So far, 8 point defects in crystals that contain oxygen have been calculated with PBEsol in Quantum ESPRESSO 7.5, and their substitution energy, maximum gap near the Fermi level and change in volume per atom are listed in the table.

| crystal | crystal structure | defect | substitution energy (eV) | max. gap near the Fermi level (eV) | change in volume (%) |
|---|---|---|---|---|---|
| ZrO2 | P2_1/c | Pt-doped, cell of 24 atoms | 10.0 | 2.2 | -0.231 |
| Nb2O5 | Pbam | N-doped, cell of 28 atoms | 4.9 | 1.2 | 5.399 |
| SrTiO3 | I4/mcm | Sn-doped, cell of 40 atoms | 4.9 | 2.1 | 1.507 |
| MgZn3O4 | P3m1 | Cl-doped, cell of 32 atoms | 2.5 | 1.0 | 4.351 |
| AlInO3 | R3c | W-doped, cell of 40 atoms | 2.5 | 2.6 | 0.229 |
| ZrTi2Pb3O9 | Pmm2 | Cu-doped, cell of 30 atoms | 2.1 | 0.7 | -0.567 |
| MgZn2O3 | P3m1 | La-doped, cell of 36 atoms | 0.2 | 0.9 | 4.377 |
| HfWO5 | Cc | Nb-doped, cell of 28 atoms | -0.1 | 2.4 | 0.347 |

Here, change in volume per atom seems unrelated to maximum gap near the Fermi level.

Each defect is neutral, and its energy is for atoms exchanged with the pure elements.